## Table of maximum zone-centre phonon frequency without LO shift, density and transverse speed of sound for crystals that contain platinum

The table lists the maximum zone-centre phonon frequency without LO shift, density and transverse speed of sound of 9 crystals that contain platinum, all calculated with PBEsol in the unnamed code.

\begin{tabular}{lrrrr}
\hline
crystal & structure & max. phonon at Γ, no LO shift (cm⁻¹) & density (g/cm³) & transverse speed of sound (km/s) \\
\hline
Al2PtRh & C2/m & 337.10 & 10.3 & 2.599 \\
Mn4Co3Pt & P4/mmm & 317.03 & 10.3 & 3.191 \\
Ti2NbPt & Heusler & 252.01 & 10.3 & 2.703 \\
PtSnSb & Pmn2\_1 & 191.46 & 10.4 & 1.818 \\
Pt4GeTe5 & R-3m & 147.04 & 11.5 & 1.864 \\
TiAlPt2 & P4/mmm & 345.37 & 13.3 & 2.461 \\
LaPt2 & cubic Laves & 208.01 & 15.1 & 2.187 \\
YPt3 & Cu3Au type & 203.00 & 16.7 & 2.285 \\
AgPt7 & Fm-3m & 217.95 & 20.2 & 2.017 \\
\hline
\end{tabular}

The transverse speed of sound and the maximum zone-centre phonon frequency without LO shift tend to rise together: a higher transverse speed of sound usually comes with a higher maximum zone-centre phonon frequency without LO shift. The tendency does not hold for Mn4Co3Pt and TiAlPt2. The transverse speed of sound of Mn4Co3Pt is higher (3.191 km/s against 2.461 km/s), but its maximum zone-centre phonon frequency without LO shift is lower (317.03 cm⁻¹ against 345.37 cm⁻¹). The trend also fails for YPt3 relative to AgPt7. Although its transverse speed of sound is higher (2.285 km/s versus 2.017 km/s), YPt3 has a maximum zone-centre phonon frequency without LO shift of 203.00 cm⁻¹, which is lower than the 217.95 cm⁻¹ of AgPt7. TiAlPt2 has the highest maximum zone-centre phonon frequency without LO shift in the table, 345.37 cm⁻¹, and Pt4GeTe5 has the lowest, at 147.04 cm⁻¹.